### Crystals that contain oxygen: minimum direct gaps

This table holds calculated minimum direct gaps for 9 crystals that contain oxygen. The method was PBE, run in CP2K. The calculations used structures already relaxed with a different method, PBEsol. Bear in mind that the mean atomic mass is not a computed value. The formula fixes it.

```
crystal          minimum direct gap (eV)  mean atomic mass (u)
ZrHf3O8 (Pmmm)                     3.650                 62.89
SrHfO3 (I4/mcm)                    4.274                 62.82
Ga2PbO4 (Cc)                       3.488                 58.66
Co2O3 (Ia-3)                       0.388                 33.17
AlGaO3 (R-3c)                      3.066                 28.94
AlGaO3 (R3c)                       3.995                 28.94
SiGeO4 (P321)                      3.847                 27.45
CaTiO3 (P4mm)                      2.853                 27.19
ZnN2O6 (Pa-3)                      3.509                 21.04
```

The minimum direct gap ranges from 0.388 eV for Co2O3 to 4.274 eV for SrHfO3. Do not look for a pattern between minimum direct gap and mean atomic mass here. The table shows none.